### Electron mean free path at 300 K, volume per atom, c-axis Drude plasma energy and product of resistivity and mean free path of crystals that contain germanium

Below are the electron mean free path at 300 K, volume per atom, c-axis Drude plasma energy and product of resistivity and mean free path of 9 crystals that contain germanium. The values are results of r2SCAN calculations carried out with the unnamed plane-wave code.

```json
[
  {"crystal": "SrNi2Ge2", "structure": "I4/mmm", "electron mean free path at 300 K (nm)": 3.1, "volume per atom (Å³)": 17.8, "c-axis Drude plasma energy (eV)": 4.6, "resistivity × mean free path (×10⁻¹⁶ Ω m²)": 10.394},
  {"crystal": "TiTaV2Ge2", "structure": "P4mm", "electron mean free path at 300 K (nm)": 7.9, "volume per atom (Å³)": 15.0, "c-axis Drude plasma energy (eV)": 2.6, "resistivity × mean free path (×10⁻¹⁶ Ω m²)": 17.702},
  {"crystal": "CaNi2Ge2", "structure": "I4/mmm", "electron mean free path at 300 K (nm)": 6.0, "volume per atom (Å³)": 16.4, "c-axis Drude plasma energy (eV)": 5.3, "resistivity × mean free path (×10⁻¹⁶ Ω m²)": 9.745},
  {"crystal": "Cu3Ge", "structure": "I4/mmm", "electron mean free path at 300 K (nm)": 13.2, "volume per atom (Å³)": 12.4, "c-axis Drude plasma energy (eV)": 6.5, "resistivity × mean free path (×10⁻¹⁶ Ω m²)": 9.280},
  {"crystal": "SrIrGe3", "structure": "I4mm", "electron mean free path at 300 K (nm)": 8.1, "volume per atom (Å³)": 20.3, "c-axis Drude plasma energy (eV)": 4.7, "resistivity × mean free path (×10⁻¹⁶ Ω m²)": 19.742},
  {"crystal": "BaAl2AuGe", "structure": "I4mm", "electron mean free path at 300 K (nm)": 9.6, "volume per atom (Å³)": 22.5, "c-axis Drude plasma energy (eV)": 2.0, "resistivity × mean free path (×10⁻¹⁶ Ω m²)": 23.450},
  {"crystal": "SrAg2Ge2", "structure": "I4/mmm", "electron mean free path at 300 K (nm)": 12.7, "volume per atom (Å³)": 21.5, "c-axis Drude plasma energy (eV)": 6.0, "resistivity × mean free path (×10⁻¹⁶ Ω m²)": 16.024},
  {"crystal": "NiPtGe", "structure": "P4/nmm", "electron mean free path at 300 K (nm)": 26.0, "volume per atom (Å³)": 13.6, "c-axis Drude plasma energy (eV)": 3.2, "resistivity × mean free path (×10⁻¹⁶ Ω m²)": 28.800},
  {"crystal": "BaIn2AuGe", "structure": "I4mm", "electron mean free path at 300 K (nm)": 10.4, "volume per atom (Å³)": 26.0, "c-axis Drude plasma energy (eV)": 2.7, "resistivity × mean free path (×10⁻¹⁶ Ω m²)": 22.330}
]
```

Of all crystals in the table, NiPtGe has the largest product of resistivity and mean free path, at 28.800 ×10⁻¹⁶ Ω m². Cu3Ge has the smallest, at 9.280 ×10⁻¹⁶ Ω m². Crystals with a larger product of resistivity and mean free path mostly have a lower c-axis Drude plasma energy. The trend is broken by NiPtGe and TiTaV2Ge2. With 28.800 ×10⁻¹⁶ Ω m², NiPtGe has a larger product of resistivity and mean free path than TiTaV2Ge2 with 17.702 ×10⁻¹⁶ Ω m², but the c-axis Drude plasma energy of NiPtGe (3.2 eV) is higher than that of TiTaV2Ge2 (2.6 eV).